## Fermi velocity and maximum atomic spin moment: results for crystals of three elements

This table holds Fermi velocity and maximum atomic spin moment for 10 crystals of three elements. The calculations used r2SCAN as implemented in GPAW 26.7.0. Geometries were taken from an earlier relaxation with PBEsol.

| crystal | structure | mean Fermi velocity (×10⁵ m/s) | max. spin moment of an atom (μB) |
|---|---|---|---|
| TaMn2Al | Heusler | 2.50 | 1.3 |
| FeCo2Ge | Heusler | 9.74 | 3.1 |
| Co2NCl | P3m1 | 2.52 | 1.9 |
| Fe2SbTe | P-6m2 | 2.75 | 1.9 |
| FeCoPt2 | Heusler | 4.50 | 3.2 |
| TiAl2Ru | Heusler | 2.67 | 0.5 |
| HfCrSb2 | P-3m1 | 4.11 | 3.0 |
| MnAlCo2 | Heusler | 1.81 | 2.8 |
| FeRu2Sn | Heusler | 4.35 | 3.3 |
| SrFeO2 | P4/mmm | 3.72 | 3.2 |

Of all crystals here, FeRu2Sn has the largest maximum atomic spin moment (3.3 μB) and TiAl2Ru the smallest maximum atomic spin moment (0.5 μB). The maximum atomic spin moment and the Fermi velocity mostly go together: a larger maximum atomic spin moment usually means a higher Fermi velocity.

MnAlCo2 and TiAl2Ru break the trend. With 2.8 μB, the maximum atomic spin moment of MnAlCo2 is larger than the 0.5 μB of TiAl2Ru. The Fermi velocity of MnAlCo2 is lower, though: 1.81 ×10⁵ m/s against 2.67 ×10⁵ m/s. Crystals that contain aluminium (3 of them) average 1.5 μB in maximum atomic spin moment, the rest 2.8 μB.